### Calculated mean nearest-neighbour distance and density of crystals that contain mercury

The following table holds calculated values of the mean nearest-neighbour distance and density for 7 crystals that contain mercury. The calculations were done with RPBE in the unnamed code. The column with the mean atomic mass is given by the formula alone and is not a calculated result. It should be borne in mind that RPBE usually gives slightly larger volumes than measured, and therefore slightly low densities.

```
crystal     structure  mean atomic mass (u)  mean nearest-neighbour distance (Å)  density (g/cm³)
Cd3HgTe4        P-43m                 131.0                                 2.91              5.7
CdHg2S3          P3m1                 101.6                                 2.62              6.1
HgCdTe2         P-4m2                 142.1                                 2.92              6.2
CdHg2Te3         P3m1                 149.4                                 2.92              6.5
CdHg2Se3         P3m1                 125.1                                 2.74              6.5
CdHg3Te4        P-43m                 153.1                                 2.92              6.6
HgTe      zinc blende                 164.1                                 2.93              7.1
```

Where the mean atomic mass is higher, the density is mostly higher too. This does not hold for HgCdTe2 and CdHg2Se3. The mean atomic mass of HgCdTe2 is higher (142.1 u against 125.1 u), but its density is lower, at 6.2 g/cm³ against 6.5 g/cm³. Although the atoms of HgCdTe2 are heavier, it is the less dense of the two because they take up more room, with a volume per atom of 38.273 Å³ against 31.720 Å³ for CdHg2Se3. Density is the mean atomic mass divided by the volume per atom, so the larger volume outweighs the extra mass.